The table below gives the band gap and electron affinity of 14 films with (110) faces that contain sulfur, calculated with r2SCAN in GPAW.

| crystal | crystal structure | film | band gap (eV) | electron affinity (eV) |
|---|---|---|---|---|
| Li2S(110) | antifluorite | 22.1 Å | 4.0 | 1.67 |
| SrS(110) | rock salt | 4.2 Å | 3.2 | 1.60 |
| ZnS(110) | zinc blende | 9.5 Å | 3.0 | 3.32 |
| Ba2S3(110) | I4_1md | 8.3 Å | 2.4 | 2.14 |
| LaSO(110) | Cmce | 10.7 Å | 2.2 | 1.62 |
| CdS(110) | zinc blende | 6.2 Å | 2.1 | 3.97 |
| SnS2(110) | I-42d | 13.6 Å | 1.9 | 4.88 |
| Ga2SeS(110) | Pmn2_1 | 10.4 Å | 1.8 | 4.10 |
| GaCuS2(110) | I-42d | 9.4 Å | 1.7 | 3.83 |
| InAgS2(110) | I-42d | 8.4 Å | 1.6 | 4.51 |
| SnSeS(110) | Imma | 8.0 Å | 1.0 | 5.05 |
| CuInS2(110) | I-42d | 9.7 Å | 0.9 | 4.32 |
| TiSnS4(110) | Imma | 7.5 Å | 0.9 | 5.52 |
| HgS(110) | zinc blende | 22.9 Å | 0.4 | 5.37 |

A larger electron affinity usually goes with a smaller band gap in this table. This is a tendency, and it has exceptions. ZnS(110) and LaSO(110) run against this: ZnS(110) has the larger electron affinity (3.32 eV against 1.62 eV), yet its band gap is larger (3.0 eV against 2.2 eV).

The largest electron affinity in the table belongs to TiSnS4(110), at 5.52 eV, and the smallest to SrS(110), at 1.60 eV. Among the crystals that contain tin, of which there are 3, the electron affinity averages 5.15 eV. The rest of the table averages 3.31 eV.